Below are 13 crystals of space group Pmm2 with their volume per atom and formation energy. All values come from SCAN calculations run in VASP.

```
crystal      volume per atom (Å³)  formation energy (eV/atom)
KLaZr2O6                   14.158                     −3.5817
KLuZr2O6                   14.552                     −3.4472
KScZr2O6                   14.114                     −3.3835
ZrTiPb2O6                  13.729                     −2.6544
HfPbBi2O6                  16.958                     −1.8150
TiPbBi2O6                  16.805                     −1.7503
NbMoCN                     10.703                     −0.6285
Mo2AsP                     15.078                     −0.4513
TiMoSi2                    14.412                     −0.3716
ZrMoSi2                    16.319                     −0.3137
GeSn2Pb                    33.408                      0.0995
Si2Ge3SnPbC                22.366                      0.3480
Si2Ge3Pb2C                 22.928                      0.3598
```

The formation energy and the volume per atom tend to rise together: where the formation energy is higher, the volume per atom is usually larger. NbMoCN and KLuZr2O6 break the pattern. NbMoCN has the higher formation energy, −0.6285 eV/atom to −3.4472 eV/atom, but its volume per atom is smaller, 10.703 Å³ to 14.552 Å³.